Films that contain nitrogen, calculated band gap and electron affinity

For 9 films that contain nitrogen we calculated the band gap and electron affinity with rev-vdW-DF2 in VASP. The values are set out in the following table. Before these calculations, all structures had been relaxed using PBEsol.

| crystal | crystal structure | film | band gap (eV) | electron affinity (eV) |
|---|---|---|---|---|
| Sc2InN3(10-10) | P-3m1 | 14.0 Å | 0.213 | 3.8 |
| Sc2GaN3(10-10) | P-3m1 | 8.1 Å | 0.822 | 3.7 |
| Li3Mg4CuN4(101) | – | 12 Å, Cu at the surface | 1.076 | 2.6 |
| LiMgN(101) | – | 12 Å, Li at the surface | 1.176 | 2.3 |
| ScInN2(010) | Pmmn | 4.6 Å | 1.235 | 3.1 |
| YAl2N3(110) | Cmc2_1 | 5.0 Å | 1.498 | 2.2 |
| Si2GeN4(010) | P2_1/m | 5.9 Å | 1.628 | 4.8 |
| GaAlN2(11-20) | P3m1 | 9.4 Å | 2.275 | 3.8 |
| LiSiNO(100) | Pca2_1 | 7.8 Å | 3.476 | 2.7 |

Comparing band gap with electron affinity across the table shows no obvious pattern. At the top of the range for band gap is LiSiNO(100), with 3.476 eV. At the bottom is Sc2InN3(10-10), with 0.213 eV. Averaged over the 3 crystals that contain scandium, the band gap is 0.757 eV. For the others the mean is 1.855 eV.